The density of states near the Fermi level and distance to the site's neighbours of point defects in crystals that contain tellurium from calculation

We start with 15 point defects in crystals that contain tellurium. Their density of states near the Fermi level and distance to the site's neighbours were calculated with PBE in VASP, and the table shows the results.

```
crystal     crystal structure                            defect  DOS within 0.4 eV of the Fermi level (states/eV per atom)  mean distance to neighbours (Å)
CrFeTe2                  P3m1                          11.1% In                                                      0.762                             2.92
MnTe2                    Pa-3                          6.25% Bi                                                      0.702                             2.87
Ni5Te8                  P-3m1        Zn-doped, cell of 26 atoms                                                      0.623                             2.75
CuTe2                    Pa-3        Fe-doped, cell of 24 atoms                                                      0.594                             2.58
GaInTe2                  R-3m                          12.5% As                                                      0.369                             2.86
GaIn4Te5                 R-3m                            20% Br                                                      0.347                             3.28
FeTe2                    Pnnm         S-doped, cell of 24 atoms                                                      0.343                             2.41
LaTe3                       –  P-doped, sheet, cell of 32 atoms                                                      0.325                             3.13
HfTeS                       –                     25% Bi, sheet                                                      0.323                             3.09
PdPtTe2                    Pm                            25% Al                                                      0.279                             2.74
AlInTe2S                    –                    12.5% I, sheet                                                      0.262                             3.15
GaAuTe2                  P3m1                            25% Zn                                                      0.253                             2.75
ZrPtTe2Se2                  –                   12.5% Bi, sheet                                                      0.242                             2.89
NaLiSc2Te4             P4/mmm                          12.5% Br                                                      0.208                             3.03
CuBiTeO                P4/nmm         P-doped, cell of 32 atoms                                                      0.180                             2.36
```

The density of states near the Fermi level ranges from 0.180 states/eV per atom for P-doped CuBiTeO up to 0.762 states/eV per atom for CrFeTe2 with 11.1% In. The distance to the site's neighbours and the density of states near the Fermi level seem to vary independently in this set of crystals, with no clear pattern linking them. In distance to the site's neighbours, CrFeTe2 with 11.1% In and ZrPtTe2Se2 with 12.5% Bi hardly differ (2.92 Å and 2.89 Å). In density of states near the Fermi level, on the other hand, they are clearly different (0.762 states/eV per atom and 0.242 states/eV per atom).